**Point defects in crystals that contain antimony: distance to the site's neighbours and change in volume per atom**

This table presents the distance to the site's neighbours and change in volume per atom of 11 point defects in crystals that contain antimony. The values were computed with rev-vdW-DF2 using VASP 6.6.1.

```
crystal	crystal structure	defect	mean distance to neighbours (Å)	change in volume (%)
Bi2Sb2Te5Se	Cm	Br-doped, cell of 30 atoms	3.1301	-0.2
Sb2Te2Se	R3m	Sn-doped, cell of 35 atoms	3.0473	-0.2
Sb2TeSe2	R3m	14.3% Bi	3.0387	0.4
SbSeI	P2_1/c	Te-doped, cell of 36 atoms	2.9869	-0.6
ScSnSbTe4	R3m	P-doped, cell of 28 atoms	2.8899	-3.1
Sb4Te5Se	P2/m	25% Si	2.8747	-5.7
GeSb2Te2Se2	R3m	Cd-doped, cell of 28 atoms	2.8736	-1.2
GeSb2Se4	R3m	In-doped, cell of 28 atoms	2.7461	0.6
Sb2Te3	R-3m	16.7% Si	2.7075	-7.5
SbI3Cl8	P-1	11.1% Se	2.5158	1.5
BSbN2	P3m1	C-doped, cell of 32 atoms	1.6969	-0.6
```

The distance to the site's neighbours ranges from 1.6969 Å for C-doped BSbN2 to 3.1301 Å for Br-doped Bi2Sb2Te5Se. The values of the change in volume per atom and the distance to the site's neighbours vary independently of each other in this table, as far as can be seen. A mean distance to the site's neighbours of 2.9568 Å is found for the 7 entries that contain selenium, against 2.4525 Å for the rest of the table.